Calculated defect formation energy and gap between filled and empty levels for tellurium vacancies in crystals that contain tellurium

The table lists the defect formation energy and gap between filled and empty levels of 12 tellurium vacancies in crystals that contain tellurium, all calculated with PBE in Quantum ESPRESSO.

```json
[
  {"crystal": "MgTe", "crystal structure": "wurtzite", "defect": "Te vacancy, cell of 35 atoms", "defect formation energy (eV)": 3.591, "gap between filled and empty levels (eV)": 1.50},
  {"crystal": "MgCdTe2", "crystal structure": "R3m", "defect": "Te vacancy (next to 3 Cd and 1 Mg), cell of 27 atoms", "defect formation energy (eV)": 2.526, "gap between filled and empty levels (eV)": 1.39},
  {"crystal": "Mg3MnTe4", "crystal structure": "P-4m2", "defect": "Te vacancy (next to 4 Mg), cell of 31 atoms", "defect formation energy (eV)": 3.572, "gap between filled and empty levels (eV)": 1.18},
  {"crystal": "ZnCdTeSe", "crystal structure": "R3m", "defect": "Te vacancy, cell of 27 atoms", "defect formation energy (eV)": 2.671, "gap between filled and empty levels (eV)": 1.07},
  {"crystal": "Cd2TeS", "crystal structure": "P-4m2", "defect": "Te vacancy, cell of 31 atoms", "defect formation energy (eV)": 2.099, "gap between filled and empty levels (eV)": 0.91},
  {"crystal": "Ge7Te4SeS2", "crystal structure": "Cm", "defect": "Te vacancy (site 4 of 4), cell of 41 atoms", "defect formation energy (eV)": 2.218, "gap between filled and empty levels (eV)": 0.33},
  {"crystal": "Ge5Te4S", "crystal structure": "Cm", "defect": "Te vacancy (site 3 of 4), cell of 29 atoms", "defect formation energy (eV)": 2.251, "gap between filled and empty levels (eV)": 0.23},
  {"crystal": "Bi2Sb2Te3Se3", "crystal structure": "–", "defect": "Te vacancy (next to 3 Sb), sheet, cell of 19 atoms", "defect formation energy (eV)": 1.178, "gap between filled and empty levels (eV)": 0.21},
  {"crystal": "In2TeC", "crystal structure": "R3m", "defect": "Te vacancy, cell of 27 atoms", "defect formation energy (eV)": 0.734, "gap between filled and empty levels (eV)": 0.16},
  {"crystal": "Ge2TeS", "crystal structure": "Cm", "defect": "Te vacancy, cell of 35 atoms", "defect formation energy (eV)": 2.113, "gap between filled and empty levels (eV)": 0.12},
  {"crystal": "Ge2SnTe3", "crystal structure": "Cm", "defect": "Te vacancy (site 3 of 3), cell of 23 atoms", "defect formation energy (eV)": 2.074, "gap between filled and empty levels (eV)": 0.10},
  {"crystal": "Bi2Sb2Te3S3", "crystal structure": "–", "defect": "Te vacancy (site 2 of 3), sheet, cell of 19 atoms", "defect formation energy (eV)": 1.643, "gap between filled and empty levels (eV)": 0.00}
]
```

The gap between filled and empty levels spans from the Te vacancy in Bi2Sb2Te3S3, at 0.00 eV, to the Te vacancy in MgTe, at 1.50 eV. As the gap between filled and empty levels goes up, the defect formation energy mostly goes up with it. Take the Te vacancy in Cd2TeS and the Te vacancy in Ge5Te4S: the gap between filled and empty levels is larger for the Te vacancy in Cd2TeS (0.91 eV against 0.23 eV), but the defect formation energy is lower (2.099 eV against 2.251 eV). The Te vacancy in Bi2Sb2Te3Se3 and the Te vacancy in Ge2TeS likewise go against the tendency. Although the Te vacancy in Bi2Sb2Te3Se3 has a larger gap between filled and empty levels than the Te vacancy in Ge2TeS (0.21 eV and 0.12 eV), the defect formation energy of the Te vacancy in Bi2Sb2Te3Se3 is lower (1.178 eV and 2.113 eV). The defects are neutral, and their energies refer to atoms exchanged with the pure elements.